### Computed lattice parameter a and density for a set of crystals of space group R3 that contain nickel

For 9 crystals of space group R3 that contain nickel, the table gives the lattice parameter a and density as calculated with PBEsol. The calculations were run in the unnamed plane-wave code. The mean atomic mass in the table is not a result of the calculations. It follows directly from the chemical formula.

| crystal | a (Å) | density (g/cm³) | mean atomic mass (u) |
|---|---|---|---|
| CoNi3Sn4 | 7.0636 | 9.4 | 89 |
| TiNiBi2S6 | 6.5545 | 5.9 | 72 |
| InNi2BiO6 | 5.3139 | 8.3 | 54 |
| Ni4Si3Ge | 6.3600 | 7.1 | 49 |
| InNi2SbO6 | 5.2030 | 6.8 | 45 |
| Al4CoNi3 | 6.4664 | 6.0 | 43 |
| InNi2AsO6 | 5.0784 | 6.6 | 40 |
| InNi2PO6 | 4.9769 | 6.2 | 36 |
| Ni3SO6 | 4.8731 | 5.6 | 30 |

In this table, a higher mean atomic mass mostly goes along with a larger lattice parameter a. One exception is InNi2BiO6 compared with Al4CoNi3: its mean atomic mass is higher, 54 u against 43 u, but its lattice parameter a of 5.3139 Å is smaller than the 6.4664 Å of Al4CoNi3.